A table of densities for crystals of three elements

The following table gives calculated values for the densities of 14 crystals of three elements. The calculations were carried out in VASP with PBE. The mean atomic mass is included for comparison. It is fixed by the formula and is not a computed result.

```
crystal	mean atomic mass (u)	density (g/cm³)
RbNaAs (P6_3mc)	61.1	3.1
Ca2Al2O (P-3m1)	30.0	2.5
Nb3CdB (Pmmm)	80.4	7.4
BiSbS4 (P-3m1)	76.5	4.6
HfSi2O6 (I4/mmm)	36.7	6.7
Tm3ZrO (Pm-3m)	122.8	9.4
CdPb3Te2 (P-4m2)	164.9	8.4
TaCl3F (Immm)	61.3	3.9
Ti2SeS (R-3m)	51.7	5.2
LaTlO2 (P4/mmm)	93.8	8.5
Al3BN2 (R-3m)	20.0	3.6
CuGe2F4 (P-4m2)	40.7	5.0
La4ZnCu (F-43m)	114.1	6.1
CsAgAs (P-6m2)	105.2	5.2
```

Of the crystals in the table, Tm3ZrO has the highest density, 9.4 g/cm³, and Ca2Al2O has the lowest, 2.5 g/cm³. The table suggests a connection between density and mean atomic mass. Crystals with a higher density usually show a higher mean atomic mass as well.

Not every crystal fits this picture. For HfSi2O6 the density is 6.7 g/cm³, which is higher than the 4.6 g/cm³ of BiSbS4, but for BiSbS4 the mean atomic mass is 76.5 u, and that of HfSi2O6, 36.7 u, is lower. The comparison of BiSbS4 and HfSi2O6 shows that heavier atoms do not always mean a higher density. The volume per atom of BiSbS4 is 27.6 Å³, while that of HfSi2O6 is 9.1 Å³. Dividing mass by volume per atom, we find that the extra room taken by the atoms of BiSbS4 gives it the lower density. The crystals CdPb3Te2 and LaTlO2 agree closely in density (8.4 g/cm³ against 8.5 g/cm³) but differ markedly in mean atomic mass (164.9 u against 93.8 u).